The calculations covered 13 crystals of space group P4/mmm. They were done in VASP 6.6.1 with PBE. The table records the density of states near the Fermi level, maximum atomic spin moment and degree of spin polarisation near the Fermi level for each.

```json
[
  {"crystal": "Ca2VFeO6", "DOS within 0.2 eV of the Fermi level (states/eV per atom)": 0.27, "max. spin moment of an atom (μB)": 2.639, "degree of spin polarisation (%)": 37},
  {"crystal": "Ca2TiRuO6", "DOS within 0.2 eV of the Fermi level (states/eV per atom)": 0.34, "max. spin moment of an atom (μB)": 0.124, "degree of spin polarisation (%)": 24},
  {"crystal": "Fe3Co2", "DOS within 0.2 eV of the Fermi level (states/eV per atom)": 0.57, "max. spin moment of an atom (μB)": 2.785, "degree of spin polarisation (%)": 39},
  {"crystal": "YCoPb5", "DOS within 0.2 eV of the Fermi level (states/eV per atom)": 0.63, "max. spin moment of an atom (μB)": 0.926, "degree of spin polarisation (%)": 26},
  {"crystal": "SrFeS2N", "DOS within 0.2 eV of the Fermi level (states/eV per atom)": 0.79, "max. spin moment of an atom (μB)": 1.546, "degree of spin polarisation (%)": 57},
  {"crystal": "Fe6CoNi", "DOS within 0.2 eV of the Fermi level (states/eV per atom)": 0.79, "max. spin moment of an atom (μB)": 2.646, "degree of spin polarisation (%)": 43},
  {"crystal": "Nb2FeRu", "DOS within 0.2 eV of the Fermi level (states/eV per atom)": 0.84, "max. spin moment of an atom (μB)": 1.665, "degree of spin polarisation (%)": 33},
  {"crystal": "MnFe2Co", "DOS within 0.2 eV of the Fermi level (states/eV per atom)": 0.97, "max. spin moment of an atom (μB)": 2.412, "degree of spin polarisation (%)": 22},
  {"crystal": "Fe7Ni", "DOS within 0.2 eV of the Fermi level (states/eV per atom)": 1.10, "max. spin moment of an atom (μB)": 2.686, "degree of spin polarisation (%)": 17},
  {"crystal": "Ti2AlCo", "DOS within 0.2 eV of the Fermi level (states/eV per atom)": 1.15, "max. spin moment of an atom (μB)": 0.374, "degree of spin polarisation (%)": 10},
  {"crystal": "AlCo6Mo", "DOS within 0.2 eV of the Fermi level (states/eV per atom)": 1.27, "max. spin moment of an atom (μB)": 0.732, "degree of spin polarisation (%)": 24},
  {"crystal": "PrMn2Ge2C", "DOS within 0.2 eV of the Fermi level (states/eV per atom)": 1.60, "max. spin moment of an atom (μB)": 1.888, "degree of spin polarisation (%)": 59},
  {"crystal": "Ni3Pd", "DOS within 0.2 eV of the Fermi level (states/eV per atom)": 1.73, "max. spin moment of an atom (μB)": 0.724, "degree of spin polarisation (%)": 78}
]
```

No clear pattern connected maximum atomic spin moment with density of states near the Fermi level among these crystals. Of all the crystals, Ni3Pd reached the highest density of states near the Fermi level: 1.73 states/eV per atom. Ca2VFeO6 had the lowest density of states near the Fermi level: 0.27 states/eV per atom.